The substitution energy and distance to the site's neighbours shown below for 10 point defects in crystals that contain sulfur were calculated with LDA, with every run done in SIESTA.

```
crystal    crystal structure                                                                defect  substitution energy (eV)  mean distance to neighbours (Å)
WMoTeS3                 P3m1                                             N-doped, cell of 24 atoms                     1.184                           2.0145
HgS              zinc blende                                            Li-doped, cell of 32 atoms                    -1.169                           2.3542
ZnS              zinc blende                                            Se-doped, cell of 32 atoms                     0.674                           2.4130
TaMoSe2S2               P3m1                                             P-doped, cell of 24 atoms                     2.252                           2.4213
Mo2Te3S                 P3m1                                             P-doped, cell of 24 atoms                     1.414                           2.4266
WS2                 P6_3/mmc                                            Ir-doped, cell of 24 atoms                     4.058                           2.4335
CdHgTeS                  R3m                                            Cu-doped, cell of 28 atoms                     0.929                           2.4550
HfNbS4                 P-3m1                                            Ta-doped, cell of 24 atoms                     0.024                           2.4560
VW2MoS8                 Pmm2                                            Sb-doped, cell of 24 atoms                     5.858                           2.5516
Cd2SeS                  P3m1  Hg-doped, −2.4% biaxial strain in the (0001) plane, cell of 36 atoms                     0.529                           2.5782
```

Knowing the substitution energy of a crystal in this set tells us little about its distance to the site's neighbours. Mean substitution energy: 3.700 eV for the 3 crystals that contain tungsten, 0.665 eV for all others. Li-doped HgS and Sb-doped VW2MoS8 mark the lower and upper limits of the substitution energy, with -1.169 eV and 5.858 eV respectively. We treat the defects as neutral, with energies for atoms exchanged with the pure elements.